## Crystals of space group C2/m that contain oxygen and their band gap, volume per atom and formation energy

We consider 9 crystals of space group C2/m that contain oxygen. Their band gap, volume per atom and formation energy were calculated with SIESTA at the vdW-DF-cx level and are listed below.

| crystal | band gap (eV) | volume per atom (Å³) | formation energy (eV/atom) |
|---|---|---|---|
| Y2O3 | 4.03 | 13.6 | -3.918 |
| YAgW2O8 | 2.82 | 12.6 | -2.460 |
| LaAgW2O8 | 2.74 | 13.8 | -2.430 |
| TaNO | 2.19 | 13.5 | -2.233 |
| Sr3CdFe2O6 | 0.00 | 13.9 | -2.167 |
| Ba2SrCdFe2O6 | 0.00 | 15.2 | -2.107 |
| NbNO | 1.59 | 13.6 | -2.029 |
| AlFeBi2O6 | 0.00 | 11.1 | -1.769 |
| Na5In3O4 | 0.00 | 17.7 | -1.112 |

Of the crystals in the table, 3 contain iron. Their mean band gap is 0.00 eV, and that of the others 2.23 eV. The formation energy and the band gap tend to move in opposite directions: where the formation energy is higher, the band gap is usually smaller. Compare NbNO with Sr3CdFe2O6. The formation energy is higher for NbNO (-2.029 eV/atom, against -2.167 eV/atom), while the band gap of NbNO is larger (1.59 eV, against 0.00 eV).